**Data on density of states near the Fermi level, substitution energy and change in volume per atom for point defects in crystals that contain silicon**

We report the calculated density of states near the Fermi level, substitution energy and change in volume per atom of 7 point defects in crystals that contain silicon. All values come from r2SCAN runs in the unnamed code.

```
crystal	crystal structure	defect	DOS within 0.4 eV of the Fermi level (states/eV per atom)	substitution energy (eV)	change in volume (%)
VSiC2	P3m1	P-doped, cell of 48 atoms	0.4	0.697	-0.330
Sc5Si3	P6_3/mcm	Hf-doped, cell of 48 atoms	0.6	0.264	-0.209
TiSi2	P6_222	Nb-doped, cell of 27 atoms	0.4	-0.152	0.494
CoSi2	fluorite	Rh-doped, cell of 24 atoms	0.3	0.686	1.130
WSi2	I4/mmm	Ti-doped, cell of 27 atoms	0.1	0.876	1.462
Ta5Si3	I4/mcm	In-doped, cell of 32 atoms	0.3	1.925	1.662
Ni3Si	Cu3Au type	Bi-doped, cell of 32 atoms	0.6	3.265	3.804
```

With 3.804 %, Bi-doped Ni3Si shows the largest change in volume per atom. P-doped VSiC2 shows the smallest, with -0.330 %. Crystals with a larger change in volume per atom tend to have a higher substitution energy as well. The trend does not hold for Nb-doped TiSi2 and P-doped VSiC2. Although the change in volume per atom of Nb-doped TiSi2 is larger (0.494 % versus -0.330 %), its substitution energy, -0.152 eV, is lower than that of P-doped VSiC2, 0.697 eV.

Defect energies are referenced to the pure elements as reservoirs for exchanged atoms, and all defects are neutral.